# Calculated density, volume per atom and band gap for crystals that contain zirconium

Let's look at 12 crystals that contain zirconium. We use SIESTA 5.4.2 with WC to calculate their density, volume per atom and band gap, and the table sums them up.

```
crystal                    density (g/cm³)  volume per atom (Å³)  band gap (eV)
ZrSiO4 (P-3m1)                         2.2                22.779            4.3
Zr3Si3N8 (Pm)                          4.1                13.603            1.8
Zr3N2O3 (Cmc2_1)                       5.1                14.282            2.7
ZrTiMoSi6 (P2)                         5.1                14.503            0.0
SrZrO3 (cubic perovskite)              5.3                14.142            3.2
Sr3ZrNb2O9 (P-3m1)                     5.6                13.402            0.0
Sr2ZrSnO6 (P4/mmm)                     5.8                13.867            2.3
ZrSiGe (C2/c)                          6.2                17.129            0.0
ZrHfNb2O8 (Pm)                         7.4                10.985            0.0
ZrHfGe2 (Pmmn)                         9.2                18.696            0.0
ZrWN2 (P-6m2)                          9.9                12.685            0.0
ZrTaC2 (P4/mmm)                       10.4                11.809            0.0
```

Of all these crystals, ZrSiO4 shows the lowest density at 2.2 g/cm³, while ZrTaC2 reaches 10.4 g/cm³, the highest density here. The table shows a clear tendency. Crystals whose band gap is larger mostly have a density that is lower.

Not every pair follows it. Sr2ZrSnO6 has a band gap of 2.3 eV and ZrTiMoSi6 one of 0.0 eV, but the density of Sr2ZrSnO6 is 5.8 g/cm³, which is higher than the 5.1 g/cm³ of ZrTiMoSi6. Group the 4 crystals that contain silicon together, and their mean density comes to 4.4 g/cm³. The rest come to 7.3 g/cm³.